For 13 crystals with the rock-salt structure I calculated the Poisson's ratio, elastic constant C11 and volume per atom with PBEsol, using VASP, and the following table sets out the results. I have included the mean atomic mass, but it was not calculated in the same sense as the other columns. It comes from the formula alone.

\begin{tabular}{lrrrr}
\hline
crystal & Poisson's ratio & C11 (GPa) & volume per atom (Å³) & mean atomic mass (u) \\
\hline
CsI & 0.307 & 25 & 55.9 & 130 \\
KBr & 0.277 & 37 & 35.2 & 60 \\
LiI & 0.228 & 43 & 25.7 & 67 \\
LiH & 0.070 & 92 & 7.8 & 4 \\
MgS & 0.217 & 154 & 17.4 & 28 \\
YTe & 0.338 & 178 & 28.1 & 108 \\
LuTe & 0.370 & 194 & 26.4 & 151 \\
GeS & 0.202 & 200 & 19.0 & 52 \\
ScSe & 0.294 & 224 & 19.7 & 62 \\
GdS & 0.260 & 247 & 21.1 & 95 \\
PtS & 0.407 & 318 & 15.4 & 114 \\
ZrS & 0.318 & 355 & 17.3 & 62 \\
NbP & 0.294 & 448 & 15.8 & 62 \\
\hline
\end{tabular}

I find the highest Poisson's ratio for PtS, at 0.407, and the lowest for LiH, at 0.070. Broadly, I see mean atomic mass and Poisson's ratio rising and falling together here, in the sense that a higher mean atomic mass tends to come with a higher Poisson's ratio. I would point to GdS and ZrS as a case that goes against this. Although GdS has the higher mean atomic mass (95 u, compared with 62 u), its Poisson's ratio (0.260) is lower than that of ZrS (0.318).